Tabulated lattice parameter a and density of states near the Fermi level of crystals of space group P4/nmm that contain selenium

For 7 crystals of space group P4/nmm that contain selenium, the lattice parameter a and density of states near the Fermi level were calculated with PBE+D3(BJ) in GPAW 26.7.0. The results are given in the following table. It should be kept in mind that the mean atomic mass follows from the composition and was not calculated.

| crystal | a (Å) | mean atomic mass (u) | DOS within 0.2 eV of the Fermi level (states/eV per atom) |
|---|---|---|---|
| Ta2Se | 3.3641 | 146.96 | 0.56 |
| Fe2TeSe | 3.5593 | 79.57 | 0.69 |
| CoSe | 3.5842 | 68.95 | 1.13 |
| Sb2Se | 3.5894 | 107.50 | 0.44 |
| NiSe | 3.5921 | 68.83 | 1.06 |
| CuSe | 3.7164 | 71.26 | 0.67 |
| GaAuSe2 | 3.8236 | 106.16 | 0.27 |

The data indicate that mean atomic mass and density of states near the Fermi level tend to move in opposite directions. A higher mean atomic mass is mostly accompanied by a lower density of states near the Fermi level. The tendency is not followed by Ta2Se and GaAuSe2. Here Ta2Se has the higher mean atomic mass, 146.96 u compared with 106.16 u, while its density of states near the Fermi level of 0.56 states/eV per atom is higher than the value of 0.27 states/eV per atom for GaAuSe2. At 1.13 states/eV per atom, the density of states near the Fermi level of CoSe is the highest in this set. That of GaAuSe2, at 0.27 states/eV per atom, is the lowest.